## Point defects in crystals that contain nickel: change in volume per atom and density of states near the Fermi level

This table holds change in volume per atom and density of states near the Fermi level of 9 point defects in crystals that contain nickel. Each value is a PBEsol result from VASP.

| crystal | crystal structure | defect | change in volume (%) | DOS within 0.4 eV of the Fermi level (states/eV per atom) |
|---|---|---|---|---|
| NiS | NiAs type | 8.33% Au | 3.7 | 0.7 |
| Co2NiSi6 | P-3m1 | 12.5% Al | 2.8 | 0.2 |
| KNi2Sb2P2 | Immm | 25% Al | 4.3 | 0.4 |
| NiSi | P2_13 | 6.25% Ge | 0.8 | 0.4 |
| Al4Ni3Pt | Cmmm | Ir-doped, cell of 32 atoms | −0.4 | 0.4 |
| Al5Ni2 | I4/mmm | 4% Zn | −0.3 | 0.4 |
| VNi2 | Immm | 20% Nb, −0.5% biaxial strain in the (100) plane | 2.3 | 0.8 |
| AlNi2AuSb2 | R3m | Pb-doped, cell of 24 atoms | 0.8 | 0.4 |
| AlNi | R-3m | Hg-doped, cell of 32 atoms | 1.7 | 0.5 |

Of all entries, KNi2Sb2P2 with 25% Al shows the largest change in volume per atom (4.3 %) and Ir-doped Al4Ni3Pt the smallest (−0.4 %). Across these crystals, density of states near the Fermi level does not follow change in volume per atom in any clear way. Mean change in volume per atom: 0.5 % for the 4 crystals that contain aluminium, 2.8 % for the others.